## A table of crystals of space group Pn-3m that contain germanium with their formation energy, lattice parameter a and density

Each row is one of 7 crystals of space group Pn-3m that contain germanium. The formation energy, lattice parameter a and density come from calculations with r2SCAN. The program was VASP.

| crystal | formation energy (eV/atom) | a (Å) | density (g/cm³) |
|---|---|---|---|
| GeC2N4 | 0.200 | 6.8583 | 1.6 |
| Co2SiGe3 | −0.099 | 5.5236 | 7.2 |
| Pd2Si3Ge | −0.125 | 5.8329 | 6.2 |
| Ru2Si3Ge | −0.138 | 5.6987 | 6.4 |
| Ni2SiGe3 | −0.153 | 5.6082 | 6.8 |
| Ni2Si3Ge | −0.258 | 5.4658 | 5.6 |
| Co2Si3Ge | −0.291 | 5.3779 | 5.9 |

Of all the crystals here, GeC2N4 has the largest lattice parameter a: 6.8583 Å. At the other end sits Co2Si3Ge, with 5.3779 Å. On the whole, a crystal with a higher formation energy also has a larger lattice parameter a. This is a tendency, not a law. Co2SiGe3 is an exception. Its formation energy is higher than that of Ru2Si3Ge (−0.099 eV/atom against −0.138 eV/atom). Yet its lattice parameter a is smaller: 5.5236 Å against 5.6987 Å.